Table of formation energy and mean nearest-neighbour distance for crystals that contain silver

Calculated values, LDA in SIESTA: formation energy and mean nearest-neighbour distance for 11 crystals that contain silver, one row per crystal.

| crystal | formation energy (eV/atom) | mean nearest-neighbour distance (Å) |
|---|---|---|
| CaAg2GeO4 (I-42m) | −1.604 | 1.96 |
| InAg5AsO6 (P312) | −0.848 | 2.05 |
| Li3Ag3H5Br (P3m1) | −0.256 | 2.10 |
| Li2AgGe (Heusler) | −0.301 | 2.62 |
| In2NiAg (P2/m) | −0.064 | 2.63 |
| Ni3Ag3Sn2 (P-4m2) | 0.003 | 2.64 |
| AgSe (rock salt) | 0.006 | 2.69 |
| AgW3 (Fm-3m) | 0.665 | 2.73 |
| InAg5 (Pmm2) | −0.009 | 2.82 |
| AgSnPb (Fmmm) | 0.009 | 2.96 |
| In2Ag (C2/m) | 0.027 | 3.03 |

The formation energy and the mean nearest-neighbour distance tend to rise together in this table, although a few rows break the pattern. One exception is AgSe: its formation energy is higher than that of InAg5 (0.006 eV/atom against −0.009 eV/atom), yet its mean nearest-neighbour distance is smaller (2.69 Å against 2.82 Å). There is one more case of this kind. Although the formation energy of AgW3 (0.665 eV/atom) is higher than that of AgSnPb (0.009 eV/atom), the mean nearest-neighbour distance of AgW3 is smaller, 2.73 Å compared with 2.96 Å for AgSnPb. The mean nearest-neighbour distance of In2Ag, 3.03 Å, is the largest mean nearest-neighbour distance here, while that of CaAg2GeO4, 1.96 Å, is the smallest mean nearest-neighbour distance.